The formation energy, density, mean nearest-neighbour distance and degree of spin polarisation near the Fermi level of 9 crystals that contain tellurium were computed at the PBE+D3(BJ) level with VASP. The table below collects the results.

```
crystal    structure  formation energy (eV/atom)  density (g/cm³)  mean nearest-neighbour distance (Å)  degree of spin polarisation (%)
V2TeS3          P3m1                       -0.80              5.0                               2.3998                             46.2
VReTeSe3        P3m1                       -0.30              8.1                               2.5277                             16.6
TaReTeSe3       P3m1                       -0.32              9.4                               2.5873                              3.1
VRhGe2Te6         R3                       -0.18              6.8                               2.5952                             76.8
V2Te3Se         P3m1                       -0.38              6.9                               2.6166                             29.3
ZrVTe2Se2         Pm                       -0.77              6.5                               2.6192                             56.1
VMn2SbTe5       P3m1                       -0.14              6.7                               2.8173                             56.8
VSnTe4          P3m1                       -0.13              6.8                               2.8333                             52.3
CeTe3           Cmcm                       -0.98              7.3                               3.1525                             78.5
```

The calculated degree of spin polarisation near the Fermi level was highest for CeTe3 (78.5 %) and lowest for TaReTeSe3 (3.1 %). As a tendency, the mean nearest-neighbour distance was larger for crystals with a higher degree of spin polarisation near the Fermi level.

Against this tendency, the mean nearest-neighbour distance of VRhGe2Te6 (2.5952 Å) was smaller than that of VSnTe4 (2.8333 Å), even though its degree of spin polarisation near the Fermi level was higher (76.8 % against 52.3 %). The mean degree of spin polarisation near the Fermi level was 26.3 % for the 4 crystals that contain selenium, and 62.1 % for the rest.